I ran PBE calculations in CP2K 2026.2 on 7 crystals that contain lithium, and the table below collects their effective electron mass, band gap and volume per atom.

```
crystal           electron mass (mₑ)  band gap (eV)  volume per atom (Å³)
LiTa2AgO6 (Cmmm)                0.43            1.8                  11.9
Li4NCl (R-3m)                   0.40            1.9                  12.8
Li6BiSb (R-3m)                  0.33            0.5                  18.4
KLiO (I4/mmm)                   0.50            1.6                  20.3
CsLi3O2 (P-3m1)                 0.49            2.0                  23.0
Li2Al2TeSe3 (C2)                0.27            2.6                  25.4
Li3NbTeS3 (R3m)                 1.72            2.2                  30.2
```

- Where the volume per atom is larger, the band gap is usually larger too.
- I note an exception in Li6BiSb and LiTa2AgO6. The volume per atom is 18.4 Å³ for Li6BiSb and 11.9 Å³ for LiTa2AgO6, and the band gap is 0.5 eV and 1.8 eV, so the band gap of Li6BiSb is smaller.
- I find another exception in KLiO and Li4NCl: KLiO has the larger volume per atom of the two (20.3 Å³ versus 12.8 Å³) and still shows a smaller band gap (1.6 eV versus 1.9 eV).
- Li3NbTeS3 has the largest volume per atom here (30.2 Å³), while LiTa2AgO6 has the smallest (11.9 Å³).

PBE usually gives band gaps smaller than those measured. PBE usually gives volumes slightly larger than measured, and so densities slightly too low. A calculation like this cannot tell me whether all of these crystals can be made. Some of them are known only on paper.